# Crystals that contain oxygen: Debye temperature, mean nearest-neighbour distance and formation energy

Below are 18 crystals that contain oxygen with their Debye temperature, mean nearest-neighbour distance and formation energy. The values come from calculations with SevenNet-l3i5, run in SevenNet 0.13.0. The calculations do not give the mean atomic mass. The formula does.

| crystal | structure | elastic Debye temperature (K) | mean atomic mass (u) | mean nearest-neighbour distance (Å) | formation energy (eV/atom) |
|---|---|---|---|---|---|
| La3ZrO | Pm-3m | 184.50 | 104.8 | 2.752 | -1.0006 |
| Ba2Sr2P2O | I4/mmm | 247.40 | 75.4 | 2.823 | -1.5696 |
| Zr3Hf3O2 | P321 | 279.80 | 105.1 | 2.264 | -1.3759 |
| MgZnRh4O8 | F-43m | 338.55 | 45.0 | 2.042 | -1.0691 |
| Na2TaNbO6 | Pm | 362.53 | 41.6 | 2.050 | -2.5182 |
| BaZr2SnO6 | Pmm2 | 399.54 | 53.4 | 2.175 | -2.8046 |
| AlInCu2O4 | C2/m | 439.68 | 41.6 | 1.909 | -1.5602 |
| ScTaO4 | Pc | 449.71 | 48.3 | 1.992 | -3.1484 |
| GeSnO3 | cubic perovskite | 464.75 | 47.9 | 2.184 | -0.9206 |
| ScGaIn2O6 | R3 | 477.53 | 44.0 | 2.069 | -2.0881 |
| Sr2NbSnO6 | P4/mmm | 490.32 | 48.3 | 2.225 | -2.4382 |
| Ba4ZrTiSn2O12 | I4/mmm | 511.97 | 55.9 | 2.230 | -2.6795 |
| BaSrZr2O6 | Fm-3m | 532.38 | 50.3 | 2.288 | -3.2083 |
| Mg3AlInO6 | R3m | 539.79 | 28.2 | 1.965 | -2.4955 |
| Li6SbAsO8 | P2 | 593.30 | 22.9 | 1.959 | -1.8269 |
| K2NbSbO6 | Amm2 | 599.59 | 38.9 | 2.147 | -1.9862 |
| Sc2AsPO8 | I-4m2 | 617.11 | 27.0 | 1.727 | -2.5570 |
| RbKNb2O6 | P4/mmm | 636.16 | 40.6 | 2.206 | -2.3908 |

The largest value of the Debye temperature is 636.16 K, for RbKNb2O6. The smallest is 184.50 K, for La3ZrO. Crystals with a higher Debye temperature mostly have a lower mean atomic mass. Ba4ZrTiSn2O12 is an exception. Its Debye temperature is higher than that of Na2TaNbO6 (511.97 K against 362.53 K). But its mean atomic mass is higher: 55.9 u against 41.6 u. Compare also BaSrZr2O6 with AlInCu2O4. BaSrZr2O6 has the higher Debye temperature of the two (532.38 K and 439.68 K). Even so, the mean atomic mass of BaSrZr2O6 is higher: 50.3 u, against 41.6 u for AlInCu2O4.